For 15 crystals of space group Cmmm I calculated the minimum optical phonon frequency and formation energy with PBEsol, running the calculations in VASP. The table lists the results.

| crystal | min. optical phonon at Γ (cm⁻¹) | formation energy (eV/atom) |
|---|---|---|
| Ni3Ag | 82 | 0.2346 |
| AgMo3 | 24 | 0.2346 |
| MgAl3 | 114 | 0.0102 |
| TiNbAl2 | 138 | −0.3663 |
| TaNbAl6 | 146 | −0.3775 |
| Al2CoNi | 149 | −0.6399 |
| IrWO4 | 114 | −1.4494 |
| Sc3AlN4 | 176 | −1.8326 |
| InWO4 | 99 | −1.8727 |
| NbRuO4 | −186 | −1.9228 |
| SiGe2SnO8 | 148 | −1.9866 |
| TaPO4 | 124 | −2.1100 |
| VMnO4 | 161 | −2.1365 |
| ZnCdF4 | 37 | −2.2051 |
| Li2MnF4 | 90 | −2.6390 |

Knowing the formation energy of a crystal in this table tells little about its minimum optical phonon frequency. Averaged over the 6 crystals that contain oxygen, the formation energy is −1.9130 eV/atom. For the rest it is −0.8423 eV/atom.

I write imaginary frequencies with a minus sign. A structure with such a frequency is not stable in the form shown here.